**Crystals that contain silicon and their density and volume per atom**

For 11 crystals that contain silicon, the density and volume per atom were calculated with MACE-MPA-0. The program used was MACE. The table below shows the results. Only the mean atomic mass does not come from the calculations. It is computed from the formula. These calculations say nothing about whether every crystal listed can actually be made. Some are known only from calculations.

```
crystal       structure  density (g/cm³)  volume per atom (Å³)  mean atomic mass (u)
W5Si9Ge            Fmm2             10.1                  13.7                  83.0
TiNbSi2            Immm              5.4                  15.2                  49.2
TiCrSiC             R3m              4.9                  11.8                  35.0
ZrTiSi2Ge2           P2              5.8                  16.1                  56.8
Co2NiRu2Si10        R3m              5.2                  13.9                  44.0
HfCoNi2Si4           Pm              7.3                  13.2                  58.4
LiLa5Si4           Amm2              4.8                  27.9                  81.4
TiSiC2             P3m1              3.5                  11.9                  25.0
TiTa3Zn2Si2        Fmm2             10.6                  15.3                  97.2
CaSi2            I4/mmm              2.2                  24.0                  32.1
Ni6SiGe          P4/mmm              8.5                  11.1                  56.6
```

Crystals with a higher density mostly have a higher mean atomic mass as well. This is a tendency, not a strict rule. The tendency does not hold for TiNbSi2 and LiLa5Si4. For TiNbSi2, the density is 5.4 g/cm³ and the mean atomic mass is 49.2 u. For LiLa5Si4, they are 4.8 g/cm³ and 81.4 u. So TiNbSi2 has the higher density but the lower mean atomic mass. LiLa5Si4 is less dense than TiNbSi2 even though its atoms are heavier. The reason is that its atoms take up more room: the volume per atom is 27.9 Å³ for LiLa5Si4 and 15.2 Å³ for TiNbSi2. Density is the mean atomic mass divided by the volume per atom, so the larger volume outweighs the heavier atoms. The highest density in the table belongs to TiTa3Zn2Si2 (10.6 g/cm³), and the lowest to CaSi2 (2.2 g/cm³). For the 3 crystals that contain germanium, the mean density is 8.1 g/cm³, compared with 5.5 g/cm³ for the others.